Crystals of space group P3m1 that contain antimony: calculated density, maximum zone-centre phonon frequency without LO shift, minimum optical phonon frequency and lattice parameter a

Consider the 11 crystals of space group P3m1 that contain antimony in the table below, whose density, maximum zone-centre phonon frequency without LO shift, minimum optical phonon frequency and lattice parameter a have been obtained from PBE+D3 calculations run in CP2K.

| crystal | density (g/cm³) | max. phonon at Γ, no LO shift (cm⁻¹) | min. optical phonon at Γ (cm⁻¹) | a (Å) |
|---|---|---|---|---|
| Ga2InSbN2 | 6.4 | 616 | 33 | 3.21 |
| In2SbAs | 5.4 | 201 | 33 | 4.50 |
| GaIn2Sb3 | 5.4 | 212 | 31 | 4.58 |
| GaInSb2 | 5.4 | 219 | 60 | 4.51 |
| In2SbP | 5.1 | 288 | 28 | 4.42 |
| AlIn3SbAs3 | 5.1 | 298 | 31 | 4.34 |
| Ga2InSbP2 | 4.8 | 328 | 39 | 4.12 |
| GaAlSb2 | 4.7 | 313 | 67 | 4.37 |
| Al2GaSb3 | 4.6 | 323 | 47 | 4.38 |
| Al2SbAs | 3.9 | 354 | 57 | 4.20 |
| Al3SbAsP | 3.5 | 426 | 55 | 4.09 |

The lattice parameter a ranges from 3.21 Å for Ga2InSbN2 up to 4.58 Å for GaIn2Sb3. As a rule, though not without exceptions, a larger lattice parameter a goes together with a lower maximum zone-centre phonon frequency without LO shift in this table. One exception is Al2GaSb3 compared with AlIn3SbAs3. Its lattice parameter a of 4.38 Å exceeds the 4.34 Å of AlIn3SbAs3, while its maximum zone-centre phonon frequency without LO shift of 323 cm⁻¹ is higher than the 298 cm⁻¹ of AlIn3SbAs3. These results say nothing about whether each crystal can be made in practice, and a few of them exist so far only on paper.